The table lists the minimum direct gap and electron affinity of 9 sheets that contain lead. All values were calculated with PBE+D3(BJ) in VASP 6.6.1.

| crystal | form | minimum direct gap (eV) | electron affinity (eV) |
|---|---|---|---|
| MgPb3I8 | single layer | 2.7 | 3.51 |
| PbO | 2 layers | 2.6 | 2.29 |
| SnPbI4 | single layer | 2.6 | 3.74 |
| PbI2 | parallel, I over a deeper I | 2.5 | 3.81 |
| SnPb3I8 | single layer | 2.4 | 3.76 |
| TiPbBr6 | single layer | 1.5 | 5.26 |
| TiPbI3Cl3 | single layer | 1.2 | 5.11 |
| SnPbI6 | 2 layers | 0.8 | 5.34 |
| GePbAs2 | 2 layers | 0.4 | 4.52 |

A larger electron affinity usually goes with a smaller minimum direct gap in this table. The trend fails for TiPbBr6 against GePbAs2. Electron affinity: 5.26 eV and 4.52 eV. Minimum direct gap: 1.5 eV and 0.4 eV. The minimum direct gap of TiPbBr6 is larger despite the larger electron affinity. The minimum direct gap is largest for MgPb3I8 and smallest for GePbAs2. The two values are 2.7 eV and 0.4 eV.